Computed formation energy and maximum atomic spin moment for crystals that contain cadmium

Listed below are the formation energy and maximum atomic spin moment of 13 crystals that contain cadmium. All values are calculated, with PBE+U as the method and VASP as the program.

| crystal | structure | formation energy (eV/atom) | max. spin moment of an atom (μB) |
|---|---|---|---|
| VTlCdF6 | P4_2nm | -2.69 | 1.90 |
| Mg2CdCo2O5 | P1 | -1.95 | 2.69 |
| GaCd4FeO7 | P6_3/mmc | -1.50 | 4.30 |
| CdCoRhO4 | Pnma | -1.21 | 0.00 |
| Nb2MnCd2O8 | C2/c | -2.40 | 4.62 |
| MnCdCuO4 | Cmcm | -1.23 | 3.08 |
| Li4GdCd2Cu5 | P4/mbm | -0.08 | 7.09 |
| CdCoAs2O7 | C2/c | -1.58 | 2.72 |
| Cd4Ni2O7 | Cmce | -1.09 | 1.42 |
| ZnCrCdO4 | P4_322 | -1.71 | 2.20 |
| Cs2CdNiF6 | P4/mmm | -2.64 | 1.84 |
| RbCrCdF6 | Imma | -2.90 | 2.90 |
| CaCr4CdO8 | Pmmn | -2.39 | 2.92 |

At the upper end of the range, Li4GdCd2Cu5 reaches a formation energy of -0.08 eV/atom. At the lower end stands RbCrCdF6, with -2.90 eV/atom. Within this set of crystals, the formation energy gives no reliable indication of the maximum atomic spin moment.